We calculated the volume per atom, degree of spin polarisation near the Fermi level and formation energy of 12 crystals that contain ruthenium. The method was PBE. The calculations ran in GPAW 26.7.0. The mean atomic mass is not a result of the calculations. It follows from the formula.

| crystal | structure | volume per atom (Å³) | degree of spin polarisation (%) | mean atomic mass (u) | formation energy (eV/atom) |
|---|---|---|---|---|---|
| TiRuO4 | Cmmm | 10.791 | 39 | 35 | -1.9308 |
| SrCaRu2O6 | I-42m | 12.037 | 45 | 43 | -1.7669 |
| CaRu2PbO6 | I-42m | 12.118 | 39 | 55 | -1.3405 |
| YRu3SiSn | P-6m2 | 18.055 | 13 | 90 | -0.3221 |
| AlCoRu | I4mm | 12.835 | 15 | 62 | -0.2667 |
| TaInCoRu | P4mm | 15.711 | 7 | 114 | -0.1898 |
| PdRuGe | P4/nmm | 15.649 | 4 | 93 | -0.1084 |
| AlCoCuRu | F-43m | 12.632 | 49 | 63 | -0.0807 |
| CrRuN2 | P3m1 | 10.979 | 15 | 45 | -0.0262 |
| Fe2PdRu | P4/mmm | 13.216 | 2 | 80 | 0.0788 |
| Co3Ni3Ru2 | P4mm | 11.747 | 7 | 69 | 0.1418 |
| RhRu | CsCl type | 14.427 | 8 | 102 | 0.5172 |

As a rule, a higher mean atomic mass goes with a lower degree of spin polarisation near the Fermi level in this table. An exception is AlCoCuRu. Its mean atomic mass of 63 u is higher than the 45 u of CrRuN2. Its degree of spin polarisation near the Fermi level of 49 % is higher than the 15 % of CrRuN2. Group the crystals by whether they contain oxygen. There are 3 that do, with a mean degree of spin polarisation near the Fermi level of 41 %. The others have a mean degree of spin polarisation near the Fermi level of 13 %. Keep in mind that some of these crystals exist only on paper. The calculations do not show which of them can be made.